Crystals of space group P4mm that contain oxygen, lattice parameter a and density of states near the Fermi level

The table lists the lattice parameter a and density of states near the Fermi level of 9 crystals of space group P4mm that contain oxygen, calculated with rev-vdW-DF2 in VASP. The mean atomic mass comes from the formula alone, not from the calculations.

\begin{tabular}{lrrr}
\hline
crystal & mean atomic mass (u) & a (Å) & DOS within 0.2 eV of the Fermi level (states/eV per atom) \\
\hline
InAuO2 & 86 & 3.978 & 0.61 \\
CoIrBi2O6 & 77 & 3.908 & 0.56 \\
SnPbBr2O2 & 86 & 3.812 & 0.51 \\
TiBiO3 & 61 & 3.950 & 0.47 \\
GaCuO2 & 41 & 3.943 & 0.35 \\
MgCu3O4 & 35 & 3.860 & 0.35 \\
CdCu2SnO4 & 53 & 3.838 & 0.30 \\
MgCdCu2O4 & 41 & 3.926 & 0.29 \\
CdCuPb2O4 & 82 & 3.971 & 0.25 \\
\hline
\end{tabular}

No clear connection between the lattice parameter a and the mean atomic mass can be seen here. The lattice parameter a ranges from 3.812 Å for SnPbBr2O2 to 3.978 Å for InAuO2.